### Computed density, band gap and effective electron mass of crystals that contain scandium

Listed below are 10 crystals that contain scandium together with their density, band gap and effective electron mass. These quantities were computed with PBEsol, and the calculations were run in the unnamed plane-wave code.

```
crystal         structure  density (g/cm³)  band gap (eV)  electron mass (mₑ)
ScAlCuAgS4            I-4            3.786           1.54                 1.4
Sc3Al3Ga2B4N12         P3            4.020           1.84                 0.7
ScAlInAs3            Imm2            4.349           0.90                 0.2
Y2ScAlO6            P-6m2            4.593           3.13                 0.9
ScAl2GaO6           I-42m            4.729           2.22                 0.7
YSc2Al2N5            R-3m            4.731           0.33                 0.3
ScGaO3             Pmn2_1            4.908           3.03                 1.2
SrSc2HfO6            Imm2            6.006           3.86                 1.3
Sc3BiSe2O4           Amm2            6.063           0.98                 0.8
ScBi3Se2O4           Amm2            8.524           1.30                 0.6
```

The density ranges from 3.786 g/cm³ for ScAlCuAgS4 to 8.524 g/cm³ for ScBi3Se2O4. In the present set, the density offers no clear indication of the effective electron mass. The 6 crystals that contain aluminium have a mean density of 4.368 g/cm³, while the remaining crystals have a mean of 6.375 g/cm³. Although the density of SrSc2HfO6 (6.006 g/cm³) is close to that of Sc3BiSe2O4 (6.063 g/cm³), the two crystals differ markedly in effective electron mass: 1.3 mₑ against 0.8 mₑ.